# Table of volume per atom, bulk modulus and formation energy for crystals that contain germanium

Here we collect 13 crystals that contain germanium. For each, the volume per atom, bulk modulus and formation energy were calculated with PBE, using GPAW.

| crystal | structure | volume per atom (Å³) | bulk modulus (GPa) | formation energy (eV/atom) |
|---|---|---|---|---|
| Co3IrSi3Ge | R3 | 12.031 | 210 | -0.4611 |
| Ni3Ge | Cu3Au type | 11.443 | 193 | -0.2861 |
| WMoSi2Ge2 | P4mm | 14.513 | 189 | -0.2026 |
| SiGe2C3 | Cm | 11.929 | 172 | 0.4435 |
| Si7Ge | P-43m | 20.887 | 85 | 0.0093 |
| Ge3C | P6_3mc | 17.843 | 83 | 0.5620 |
| Si2Ge5C | P-42m | 19.784 | 82 | 0.3070 |
| Si5Ge3 | P-43m | 21.680 | 78 | 0.0260 |
| Si3Ge4Pb | P-43m | 24.382 | 60 | 0.1496 |
| SiGe2Sn | P-4m2 | 25.699 | 58 | 0.0741 |
| Ge2TeSe | R-3m | 24.707 | 54 | -0.1412 |
| Si2Ge3Sn3 | P3m1 | 27.285 | 51 | 0.1404 |
| SiGeS4 | I-4 | 24.255 | 22 | -0.4820 |

- Crystals with a larger volume per atom mostly have a lower bulk modulus, although this is a tendency rather than a strict rule.
- Not every pair follows this. Although SiGe2Sn has a larger volume per atom than SiGeS4 (25.699 Å³ against 24.255 Å³), its bulk modulus is higher (58 GPa against 22 GPa).
- Co3IrSi3Ge has the highest bulk modulus of the table, 210 GPa. At the other end is SiGeS4, with 22 GPa.

With PBE, calculated volumes usually come out slightly above measured ones, and the densities correspondingly slightly below.